Calculated band gaps for crystals that contain oxygen

We calculated band gaps for 17 crystals that contain oxygen with PBE+D3, using GPAW 26.7.0. The table gives the results. The calculations use structures relaxed with PBEsol. The mean atomic mass is not a calculated result but follows from the formula.

```
crystal            band gap (eV)  mean atomic mass (u)
SiO2 (P2_13)                6.10                  20.0
Ga2CO (P3m1)                0.00                  41.9
CdO (zinc blende)           0.00                  64.2
MgZn2CdO4 (P3m1)            0.48                  41.4
MgO (rock salt)             4.78                  20.2
KZn2BCl2O3 (R32)            3.86                  33.3
BiAsO4 (I4_1/a)             2.74                  58.0
SiO2 (P6_422)               5.65                  20.0
MgZn2O3 (Cm)                1.57                  33.8
SiO2 (Ima2)                 5.69                  20.0
Al2O3 (Pbcn)                5.50                  20.4
ZnCdO2 (P3m1)               0.00                  52.4
GeO2 (P3_221)               3.44                  34.9
CeO2 (fluorite)             1.96                  57.4
Bi2SeO2 (I4/mmm)            0.52                 105.8
SiO2 (P3_221)               5.85                  20.0
SiGePb2O8 (P3)              1.39                  53.6
```

Separating the 3 crystals that contain cadmium gives a mean band gap of 0.16 eV for them and 3.50 eV for the rest. Where the band gap is larger, the mean atomic mass is mostly lower. BiAsO4 departs from this. Its band gap is larger than that of MgZn2CdO4 (2.74 eV against 0.48 eV), yet its mean atomic mass is higher (58.0 u against 41.4 u).